## Crystals with the cubic perovskite structure that contain iodine and their calculated formation energy and volume per atom

Listed here are 6 crystals with the cubic perovskite structure that contain iodine together with their formation energy and volume per atom, which were computed with PET-MAD-S 1.6 using UPET 0.3.1. The mean atomic mass needs no calculation of the crystal and is obtained from the formula alone.

```
crystal  formation energy (eV/atom)  mean atomic mass (u)  volume per atom (Å³)
KGeI3                        -0.956                  98.5                  41.0
RbGeI3                       -1.006                 107.8                  41.2
CsGeI3                       -1.069                 117.2                  42.0
TlPbI3                       -0.759                 158.5                  49.1
RbPbI3                       -1.244                 134.7                  50.5
CsPbI3                       -1.320                 144.2                  51.1
```

The volume per atom ranges from 41.0 Å³ for KGeI3 up to 51.1 Å³ for CsPbI3. The volume per atom and the mean atomic mass tend to rise together: where the volume per atom is larger, the mean atomic mass is mostly higher too. RbPbI3 and TlPbI3 go against this: RbPbI3 has the larger volume per atom of the two (50.5 Å³ against 49.1 Å³), yet its mean atomic mass is lower (134.7 u against 158.5 u). Averaged over the 3 entries that contain lead, the volume per atom is 50.2 Å³, compared with 41.4 Å³ for the rest. Going down the group in the series KGeI3 41.0 Å³, RbGeI3 41.2 Å³, CsGeI3 42.0 Å³, the volume per atom rises at each step.